### Crystals that contain aluminium and their density of states near the Fermi level and mean nearest-neighbour distance

The table below lists the density of states near the Fermi level and mean nearest-neighbour distance of 8 crystals that contain aluminium. All values were calculated with PBEsol in SIESTA 5.4.2.

\begin{tabular}{lrrr}
\hline
crystal & structure & DOS within 0.2 eV of the Fermi level (states/eV per atom) & mean nearest-neighbour distance (Å) \\
\hline
Al4Sb3N & P-43m & 0.4 & 2.2534 \\
Al3CoCu3 & Imm2 & 0.4 & 2.4881 \\
Al5RhWMo & P4/mmm & 0.7 & 2.7003 \\
Al2CoCu & Cmme & 0.1 & 2.4859 \\
Al2Ni3Cu & P4/mmm & 0.5 & 2.4455 \\
Al2Cu & I4/mcm & 0.3 & 2.5161 \\
Zr4Al3 & P6/mmm & 0.5 & 2.7745 \\
BaAl4 & I4/mmm & 0.3 & 2.8351 \\
\hline
\end{tabular}

Ordering the crystals by density of states near the Fermi level did not bring their mean nearest-neighbour distance into any evident pattern. Among these crystals, Al2CoCu had the lowest density of states near the Fermi level (0.1 states/eV per atom) and Al5RhWMo the highest (0.7 states/eV per atom). Separating the 4 crystals that contain copper from the others gave a mean density of states near the Fermi level of 0.3 states/eV per atom for the former and 0.5 states/eV per atom for the latter.